For 9 crystals of space group Pm that contain nitrogen, the lattice parameter b and band gap below were calculated with PBE using Quantum ESPRESSO 7.5.

\begin{tabular}{lrr}
\hline
crystal & b (Å) & band gap (eV) \\
\hline
Nb3Ga3N8 & 3.347 & 1.61 \\
Al4SbPN2 & 3.553 & 0.00 \\
Ta4NbWCN5 & 2.912 & 0.00 \\
Al4SbAs2N & 3.851 & 0.00 \\
Al2GaIn5N8 & 3.393 & 0.50 \\
Y3Sc4InN8 & 3.322 & 0.52 \\
MgPt3N3F3 & 3.022 & 0.00 \\
AlGa3In2N6 & 3.312 & 0.60 \\
Sc3GaN4 & 3.617 & 1.19 \\
\hline
\end{tabular}

The lattice parameter b of Nb3Ga3N8 (3.347 Å) nearly matches that of Y3Sc4InN8 (3.322 Å), while the band gap differs clearly, 1.61 eV against 0.52 eV. The lattice parameter b and the band gap show no clear relation in this table.